# Crystals of three elements: minimum direct gap and mean nearest-neighbour distance

Let us work through a set of 12 crystals of three elements. Their minimum direct gap and mean nearest-neighbour distance were calculated with GPAW at the RPBE level and are listed below. The mean atomic mass needs no calculation of the electronic structure. The formula is enough to give it.

| crystal | structure | mean atomic mass (u) | minimum direct gap (eV) | mean nearest-neighbour distance (Å) |
|---|---|---|---|---|
| InB2N3 | Cm | 29.7 | 2.49 | 1.58 |
| NbAlO4 | P-4m2 | 30.6 | 2.17 | 1.92 |
| InAlN2 | P3m1 | 42.5 | 0.85 | 1.98 |
| AlIn3N4 | P-43m | 53.4 | 0.40 | 2.04 |
| LaNbO4 | P-4m2 | 49.3 | 2.05 | 2.16 |
| NaSbF4 | R-3m | 36.8 | 3.72 | 2.33 |
| GaAlP2 | P3m1 | 39.7 | 1.52 | 2.41 |
| MgHgS2 | P-4m2 | 72.3 | 1.19 | 2.53 |
| Al2InAs3 | I-4m2 | 65.6 | 0.80 | 2.54 |
| CdHgS2 | P-4m2 | 94.3 | 0.35 | 2.61 |
| GaAlSb2 | P-4m2 | 85.1 | 0.32 | 2.72 |
| NaSrP | P-62m | 47.2 | 1.22 | 3.06 |

There is a clear tendency here: where the mean nearest-neighbour distance is larger, the mean atomic mass is usually higher too. Compare NaSrP and MgHgS2. NaSrP has the larger mean nearest-neighbour distance, 3.06 Å against 2.53 Å. But its mean atomic mass, 47.2 u, is lower than the 72.3 u of MgHgS2. If we sort by mean nearest-neighbour distance, NaSrP comes out on top with 3.06 Å and InB2N3 ends up last with 1.58 Å.